## Table of density, mean nearest-neighbour distance, electronic permittivity and shear modulus for crystals that contain potassium

Using VASP 6.6.1 with PBEsol, we computed the density, mean nearest-neighbour distance, electronic permittivity and shear modulus of 11 crystals that contain potassium. The results are listed in the table.

| crystal | structure | density (g/cm³) | mean nearest-neighbour distance (Å) | electronic relative permittivity | shear modulus (GPa) |
|---|---|---|---|---|---|
| KTaO3 | R-3 | 5.88 | 2.079 | 3.6 | 35 |
| KAg3Cl4 | Pm-3m | 4.73 | 2.807 | 4.6 | 11 |
| KLi3I4 | Pm-3m | 3.76 | 3.152 | 3.8 | 10 |
| RbKPtCl6 | F-43m | 3.76 | 2.573 | 3.4 | 8 |
| RbKMg2F6 | Fm-3m | 3.67 | 2.177 | 2.2 | 47 |
| K3NaI4 | Pm-3m | 3.29 | 3.444 | 3.1 | 6 |
| KMgF3 | cubic perovskite | 3.16 | 2.157 | 2.1 | 48 |
| KAlO2 | Fd-3m | 2.54 | 2.131 | 2.7 | 37 |
| K4IF3 | Pm-3m | 2.51 | 3.041 | 2.2 | 11 |
| K4ICl3 | Pm-3m | 2.36 | 3.250 | 2.5 | 8 |
| K7NaS4 | P-43m | 1.85 | 3.114 | 3.2 | 9 |

KMgF3 came out with the highest shear modulus, 48 GPa, and K3NaI4 with the lowest shear modulus, 6 GPa. Crystals with a higher shear modulus tended to have a smaller mean nearest-neighbour distance. The trend was broken by KLi3I4 and RbKPtCl6: although the shear modulus of KLi3I4 (10 GPa) was higher than that of RbKPtCl6 (8 GPa), its mean nearest-neighbour distance (3.152 Å) was larger than that of RbKPtCl6 (2.573 Å). A second departure from the tendency appeared for RbKMg2F6 against KTaO3. The higher shear modulus belonged to RbKMg2F6 (47 GPa, compared with 35 GPa for KTaO3), but the mean nearest-neighbour distance we calculated for RbKMg2F6 (2.177 Å) is larger than that for KTaO3 (2.079 Å). For the 3 crystals that contain fluorine, the mean shear modulus came to 35 GPa, compared with 16 GPa for all the others.